This brief covers 15 crystals that contain antimony. Their mean nearest-neighbour distance and density, as listed in the table, were calculated with PBEsol in the unnamed code. The mean atomic mass requires no calculation beyond the formula and is given for reference.

```
crystal             mean atomic mass (u)  mean nearest-neighbour distance (Å)  density (g/cm³)
NaSbTe2 (P4/mmm)                   100.0                               3.0516              5.7
GeSbCl (P3m1)                       76.6                               2.7766              4.9
TaSiSb (P4/nmm)                    110.3                               2.6854             10.2
Ni5AgAu7Sb3 (Amm2)                 134.1                               2.6527             13.8
ZnNi2HgSb4 (P-3m1)                 108.8                               2.6193              8.8
In3SbAsP (Pmm2)                     95.4                               2.6185              5.4
Sc2BiSbS4 (C2)                      68.6                               2.5715              4.9
Ga2InBSb4 (Pmm2)                    94.0                               2.5569              5.8
Al3GaSb3P (R3m)                     68.4                               2.5084              4.3
Ga4SbAs3 (Cm)                       78.2                               2.4735              5.4
BSb (wurtzite)                      66.3                               2.2549              6.2
Al2Ga4SbP2N3 (Pm)                   46.5                               2.0620              4.7
NiSbO3 (P4mm)                       45.7                               1.9559              6.9
TaSbO5 (Cmmm)                       54.7                               1.9031              4.9
SbPO4 (P2_1/m)                      36.1                               1.6521              4.4
```

The largest mean nearest-neighbour distance in the table belongs to NaSbTe2 (3.0516 Å). The smallest belongs to SbPO4 (1.6521 Å). In general, the mean nearest-neighbour distance is larger where the mean atomic mass is higher, although the trend is not strict. The tendency does not hold for Ni5AgAu7Sb3 and NaSbTe2. Although Ni5AgAu7Sb3 has a higher mean atomic mass (134.1 u, against 100.0 u for NaSbTe2), its mean nearest-neighbour distance of 2.6527 Å is smaller than the 3.0516 Å of NaSbTe2. ZnNi2HgSb4 and GeSbCl also do not follow the trend. The mean atomic mass is higher for ZnNi2HgSb4 (108.8 u) than for GeSbCl (76.6 u), while the mean nearest-neighbour distance of ZnNi2HgSb4 (2.6193 Å) is smaller than that of GeSbCl (2.7766 Å).